**Calculated maximum shift of a host atom, maximum gap near the Fermi level and outward shift of the neighbours of point defects in crystals that contain hafnium**

Listed below are 6 point defects in crystals that contain hafnium with their maximum shift of a host atom, maximum gap near the Fermi level and outward shift of the neighbours. All values were computed with PBEsol using VASP 6.6.1.

```json
[
  {"crystal": "HfTi3O8", "crystal structure": "C2/m", "defect": "Hf-on-Ti antisite (site 1 of 2), cell of 36 atoms", "max. shift of a host atom (Å)": 0.13, "max. gap near the Fermi level (eV)": 2.1, "mean outward shift of neighbours (Å)": 0.082},
  {"crystal": "HfTiO4", "crystal structure": "P2_12_12", "defect": "O vacancy (next to 1 Hf and 2 Ti), cell of 23 atoms", "max. shift of a host atom (Å)": 0.14, "max. gap near the Fermi level (eV)": 2.6, "mean outward shift of neighbours (Å)": 0.075},
  {"crystal": "HfSi2GeO8", "crystal structure": "I-4", "defect": "O vacancy (2-fold site), cell of 23 atoms", "max. shift of a host atom (Å)": 0.33, "max. gap near the Fermi level (eV)": 1.1, "mean outward shift of neighbours (Å)": -0.313},
  {"crystal": "HfSi3O8", "crystal structure": "C2", "defect": "Si vacancy (site 2 of 2), cell of 23 atoms", "max. shift of a host atom (Å)": 1.35, "max. gap near the Fermi level (eV)": 3.3, "mean outward shift of neighbours (Å)": -0.072},
  {"crystal": "ZrHf3O8", "crystal structure": "P2/m", "defect": "Hf vacancy (site 1 of 2), cell of 23 atoms", "max. shift of a host atom (Å)": 0.51, "max. gap near the Fermi level (eV)": 3.4, "mean outward shift of neighbours (Å)": 0.192},
  {"crystal": "Zr3HfO8", "crystal structure": "I-42m", "defect": "Zr vacancy (8-fold site), cell of 23 atoms", "max. shift of a host atom (Å)": 0.28, "max. gap near the Fermi level (eV)": 3.8, "mean outward shift of neighbours (Å)": 0.127}
]
```

Crystals with a larger outward shift of the neighbours tend to have a larger maximum gap near the Fermi level. The trend does not hold for the Hf-on-Ti antisite in HfTi3O8 relative to the Si vacancy in HfSi3O8: outward shift of the neighbours 0.082 Å against −0.072 Å, maximum gap near the Fermi level 2.1 eV against 3.3 eV. The crystal with the larger outward shift of the neighbours thus has the smaller maximum gap near the Fermi level. The maximum gap near the Fermi level is largest for the Zr vacancy in Zr3HfO8 and smallest for the O vacancy in HfSi2GeO8, at 3.8 eV and 1.1 eV respectively.